Basal-plane Drude plasma energies across crystals of two elements

This entry covers 9 crystals of two elements. Their basal-plane Drude plasma energies come from LDA (VWN) calculations run in FLEUR. Before these calculations, all structures had been relaxed with PBEsol. The column for the mean atomic mass is taken from the formula rather than from the calculations.

```
crystal         basal-plane Drude plasma energy (eV)  mean atomic mass (u)
PtIr (P4/mmm)                                  8.467                   194
PtIr (R-3m)                                    8.399                   194
CuIr (P4/mmm)                                  8.107                   128
NiMo (P4/mmm)                                  7.515                    77
CuIr (WC type)                                 6.749                   128
MoP (WC type)                                  5.275                    63
MoC (WC type)                                  4.466                    54
MoSb (WC type)                                 4.276                   109
TiH2 (I4/mmm)                                  3.095                    17
```

A higher basal-plane Drude plasma energy tends to come with a higher mean atomic mass in this table. MoP does not fit this tendency. Its basal-plane Drude plasma energy is higher than that of MoSb (5.275 eV against 4.276 eV), yet its mean atomic mass is lower (63 u against 109 u).

Looking at the basal-plane Drude plasma energy, TiH2 is at the low end of the table with 3.095 eV and PtIr (P4/mmm) at the high end with 8.467 eV. For the 4 crystals that contain iridium, the mean basal-plane Drude plasma energy is 7.930 eV, while the other crystals average 4.925 eV.